Table of ionisation energy and band gap for single layers

For 10 single layers, ionisation energy and band gap were computed at the HSE06 level with VASP, as listed below. Before the calculations, each structure was relaxed using PBEsol.

```
crystal,ionisation energy (eV),band gap (eV)
KF,7.5,6.62
CsF,6.5,5.65
P2O3,7.2,5.41
CaI2,7.3,4.99
TiGeO3,6.3,2.79
ZnGa2O4,6.7,2.32
GeSn3S8,7.2,2.05
SnBi2Te4,5.4,1.10
Sn4TeSeS2,4.2,1.10
BiSb3TeSe5,5.7,1.00
```

The band gap ranges from 1.00 eV for BiSb3TeSe5 to 6.62 eV for KF. The band gap and the ionisation energy tend to increase together across the table.

The trend breaks for CsF and GeSn3S8. Although the band gap of CsF is larger, at 5.65 eV against 2.05 eV, its ionisation energy of 6.5 eV is lower than the 7.2 eV of GeSn3S8. Averaged over the 3 crystals that contain tellurium, the band gap is 1.07 eV. The remaining entries average 4.26 eV.